**Results for point defects in crystals that contain oxygen: maximum atomic spin moment and gap between filled and empty levels**

Below are the maximum atomic spin moment and gap between filled and empty levels of 11 point defects in crystals that contain oxygen. All values were calculated with PBEsol+U using SIESTA. Relaxation of the structures had been done with PBE in advance.

```
crystal        crystal structure                                      defect  max. spin moment of an atom (μB)  gap between filled and empty levels (eV)
Mg2Zn2CdO5                   R3m                                      25% Mn                             4.623                                     0.000
Mn3Zn2O8                  P6_3mc  O vacancy (next to 3 Mn), cell of 25 atoms                             3.547                                     0.000
BaTi2PbO6                   Imm2                                    12.5% Fe                             3.498                                     0.358
MnNiO3                       R-3                                    12.5% Mg                             3.180                                     0.000
ZnGeO3                       R-3                                      25% Cr                             2.420                                     0.000
Mg2Zn3O5                    R-3m                  Cu-doped, cell of 40 atoms                             0.666                                     1.531
LiCuPO4                      P-1                   F-doped, cell of 28 atoms                             0.619                                     0.000
ZrHf2TiO8                  I-42m                Hf vacancy, cell of 23 atoms                             0.597                                     0.299
NaSr2LaTi4O12              P-42m                Ti vacancy, cell of 39 atoms                             0.417                                     0.000
ZrTiO4                    Pmn2_1                  Al-doped, cell of 24 atoms                             0.204                                     0.047
CuScO2                      R-3m                Cu vacancy, cell of 27 atoms                             0.150                                     0.000
```

Across the table, knowing the maximum atomic spin moment of a crystal says little about its gap between filled and empty levels.